Listed are 9 crystals with the zinc-blende structure and their minimum direct gaps. The calculations used B3LYP and were carried out in Quantum ESPRESSO 7.5. Before these calculations, the structures had been relaxed with PBEsol. The mean atomic mass is given for reference. It is derived from the formula, not computed.

```
crystal,mean atomic mass (u),minimum direct gap (eV)
SiC,20.05,6.320
MgO,20.15,5.649
BP,20.89,4.927
CuI,95.22,3.259
CuCl,49.50,2.833
ZnO,40.69,2.654
CuBr,71.72,2.551
ZrC,51.62,1.361
CdO,64.20,1.162
```

Where the minimum direct gap is larger, the mean atomic mass is mostly lower. Compare CuI with ZrC. With 3.259 eV against 1.361 eV, CuI has the larger minimum direct gap. Its mean atomic mass, however, is higher, at 95.22 u against 51.62 u.